Please find below the density of states near the Fermi level and net spin moment per atom of 10 crystals of four elements, which I calculated with r2SCAN in VASP 6.6.1. The crystal structures had been relaxed beforehand with PBE+D3(BJ). Unlike the other columns, the mean atomic mass is taken from the formula rather than from the calculations.

| crystal | DOS within 0.2 eV of the Fermi level (states/eV per atom) | mean atomic mass (u) | net moment per atom (μB) |
|---|---|---|---|
| CrWAs2Cl2 (P-6m2) | 0.571 | 76.10 | 0.24 |
| V2AsPS6 (Cm) | 0.473 | 40.01 | 0.40 |
| VReTeS3 (P3m1) | 0.451 | 76.82 | 0.24 |
| VWSe2N2 (P4/mmm) | 0.423 | 70.12 | 0.28 |
| TiWTeS3 (P3m1) | 0.416 | 75.91 | 0.13 |
| ZrV2Se5S (P3m1) | 0.402 | 68.89 | 0.24 |
| ZrHfVTe6 (Cm) | 0.364 | 120.70 | 0.20 |
| TaVSnS6 (P312) | 0.361 | 60.33 | 0.19 |
| ReWSe2S2 (P-6m2) | 0.311 | 98.69 | 0.13 |
| VWTe2S2 (P-6m2) | 0.277 | 92.35 | 0.17 |

The highest density of states near the Fermi level belongs to CrWAs2Cl2 (0.571 states/eV per atom), and the lowest density of states near the Fermi level to VWTe2S2 (0.277 states/eV per atom). The density of states near the Fermi level and the net spin moment per atom tend to rise together: crystals with a higher density of states near the Fermi level mostly show a larger net spin moment per atom. For TiWTeS3 and TaVSnS6 the tendency is reversed. The density of states near the Fermi level is 0.416 states/eV per atom for TiWTeS3 and 0.361 states/eV per atom for TaVSnS6, while the net spin moment per atom is 0.13 μB and 0.19 μB, so that the net spin moment per atom of TiWTeS3 is smaller despite its higher density of states near the Fermi level. The tendency does not hold for CrWAs2Cl2 and VWSe2N2 either. Of these two, CrWAs2Cl2 has the higher density of states near the Fermi level (0.571 states/eV per atom versus 0.423 states/eV per atom), and yet its net spin moment per atom of 0.24 μB is smaller than that of VWSe2N2, which is 0.28 μB. VWSe2N2 and TiWTeS3 have nearly the same density of states near the Fermi level (0.423 states/eV per atom and 0.416 states/eV per atom) but clearly different values of net spin moment per atom (0.28 μB and 0.13 μB).